The minimum direct gap and electron affinity of films with (11-20) faces

The table below lists the minimum direct gap and electron affinity of 8 films with (11-20) faces, all calculated with r2SCAN in GPAW 26.7.0.

\begin{tabular}{lrrrr}
\hline
crystal & crystal structure & film & minimum direct gap (eV) & electron affinity (eV) \\
\hline
Ge5C(11-20) & P3m1 & 7.5 Å & 0.2 & 4.5 \\
InN(11-20) & wurtzite & 5.4 Å & 0.6 & 4.8 \\
AlIn2SbAs2(11-20) & P3m1 & 6.5 Å & 0.7 & 4.6 \\
MgHgSe2(11-20) & R3m & 8.6 Å & 1.8 & 4.3 \\
ZnCdSe2(11-20) & P3m1 & 8.3 Å & 2.2 & 3.9 \\
MgCd2Te2Se(11-20) & P3m1 & 8.9 Å & 2.2 & 3.6 \\
MgBeHgS3(11-20) & P3m1 & 5.8 Å & 2.5 & 3.5 \\
CdZnS2(11-20) & P3m1 & 5.9 Å & 2.7 & 3.7 \\
\hline
\end{tabular}

No crystal here goes above the electron affinity of InN(11-20), which is 4.8 eV, or below that of MgBeHgS3(11-20), which is 3.5 eV. A larger minimum direct gap mostly goes with a smaller electron affinity in this table, although the trend is not strict. Not all crystals follow this pattern. The minimum direct gap is larger for InN(11-20) (0.6 eV) than for Ge5C(11-20) (0.2 eV), whereas the electron affinity of InN(11-20) (4.8 eV) is larger than that of Ge5C(11-20) (4.5 eV).